Table of density of states near the Fermi level, distance to the site's neighbours and change in volume per atom, point defects in crystals that contain arsenic

Here are density of states near the Fermi level, distance to the site's neighbours and change in volume per atom of 10 point defects in crystals that contain arsenic. Every number comes from a PBEsol calculation in Quantum ESPRESSO.

| crystal | crystal structure | defect | DOS within 0.4 eV of the Fermi level (states/eV per atom) | mean distance to neighbours (Å) | change in volume (%) |
|---|---|---|---|---|---|
| BaNi2As2 | I4/mmm | 25% P | 0.7 | 2.202 | -1.6 |
| Al2Ga4As3N3 | P3m1 | Zn-doped, cell of 36 atoms | 0.1 | 2.183 | -0.8 |
| BaRh2As2 | I4/mmm | P-doped, cell of 25 atoms | 0.6 | 2.311 | -0.7 |
| SrCu4As2 | R-3m | 25% Si | 0.3 | 2.696 | -0.4 |
| GaInAsN | P3m1 | Sn-doped, cell of 32 atoms | 0.1 | 2.693 | 0.6 |
| Cu3AsSe4 | I-42m | Zn-doped, cell of 32 atoms | 0.4 | 2.437 | 1.0 |
| Nb2AsP | Cm | 8.33% Hf | 0.3 | 2.609 | 1.0 |
| AlGaAsN | P3m1 | 25% Ge | 0.2 | 1.944 | 1.0 |
| SrCu2As2 | I4/mmm | Au-doped, cell of 25 atoms | 0.4 | 2.609 | 1.4 |
| B4AsN3 | P3m1 | 16.7% C | 0.1 | 1.589 | 11.0 |

Of all entries, SrCu4As2 with 25% Si has the largest distance to the site's neighbours, at 2.696 Å. B4AsN3 with 16.7% C has the smallest, at 1.589 Å. Sorted by density of states near the Fermi level, the distance to the site's neighbours values are scattered without a clear pattern. Mean distance to the site's neighbours: 2.102 Å for the 4 crystals that contain nitrogen, 2.477 Å for the remaining ones.